## Calculated volumes per atom for crystals of space group Cm that contain arsenic

For 6 crystals of space group Cm that contain arsenic I calculated the volumes per atom with r2SCAN, using the unnamed plane-wave code, and collected the results in the table below. Unlike the other columns, the mean atomic mass is simply worked out from the formula.

| crystal | mean atomic mass (u) | volume per atom (Å³) |
|---|---|---|
| Al3InAs3P | 56.4 | 23.476 |
| Ga6As5P | 68.7 | 22.308 |
| In6As5P | 91.2 | 28.017 |
| Al6As5P | 47.3 | 22.469 |
| Bi5SbAs6 | 134.7 | 29.296 |
| B2AsP | 31.9 | 12.642 |

If you sort by volume per atom, Bi5SbAs6 comes out on top with 29.296 Å³ and B2AsP at the bottom with 12.642 Å³. There is a general tendency for the mean atomic mass to be higher when the volume per atom is larger, but it is a tendency, not a strict rule. Al3InAs3P and Ga6As5P go against the trend. The volume per atom is larger for Al3InAs3P (23.476 Å³ versus 22.308 Å³), but the mean atomic mass of Al3InAs3P (56.4 u) is lower than that of Ga6As5P (68.7 u). Take Al6As5P 22.469 Å³, Ga6As5P 22.308 Å³, In6As5P 28.017 Å³. Only one element changes, moving down the periodic table, yet the volume per atom goes up at some steps and down at others.